Density of states near the Fermi level and phonon-limited resistivity at 300 K for crystals that contain indium

The table holds calculated density of states near the Fermi level and phonon-limited resistivity at 300 K. It covers 14 crystals that contain indium. The method is r2SCAN, and the program is the unnamed code.

```
crystal     structure  DOS within 0.2 eV of the Fermi level (states/eV per atom)  resistivity from phonons at 300 K (μΩ cm)
Sc3InB          Pm-3m                                                      0.788                                       85.3
V5In             Cmmm                                                      0.749                                       55.6
Ti3InC          Pm-3m                                                      0.631                                       43.9
BaMgIn3         I-4m2                                                      0.310                                       29.0
LiInSn   half-Heusler                                                      0.415                                       21.4
InNi6Sn         P-6m2                                                      1.033                                       19.0
In3Ir2          P-3m1                                                      0.570                                       17.6
Li3In2           R-3m                                                      0.201                                       11.9
InCu4Au         F-43m                                                      0.359                                        9.9
In4CuAu        P4/mmm                                                      0.321                                        7.0
In4AuPd        P4/mmm                                                      0.315                                        6.8
InAg3           P-3m1                                                      0.292                                        5.6
InCu2          P4/nmm                                                      0.363                                        5.4
InCu5             R32                                                      0.283                                        4.5
```

Where the density of states near the Fermi level is higher, the phonon-limited resistivity at 300 K is usually higher too. Compare InCu2 with Li3In2. The density of states near the Fermi level of InCu2, 0.363 states/eV per atom, is higher than the 0.201 states/eV per atom of Li3In2. The phonon-limited resistivity at 300 K of InCu2, 5.4 μΩ cm, is lower than the 11.9 μΩ cm of Li3In2. This goes against the tendency. InNi6Sn and Ti3InC likewise break the pattern. The density of states near the Fermi level is higher for InNi6Sn (1.033 states/eV per atom) than for Ti3InC (0.631 states/eV per atom). The phonon-limited resistivity at 300 K of InNi6Sn (19.0 μΩ cm) is still lower than that of Ti3InC (43.9 μΩ cm). The phonon-limited resistivity at 300 K ranges from 4.5 μΩ cm for InCu5 to 85.3 μΩ cm for Sc3InB. The 4 crystals that contain copper have a mean phonon-limited resistivity at 300 K of 6.7 μΩ cm. The others have a mean of 29.6 μΩ cm.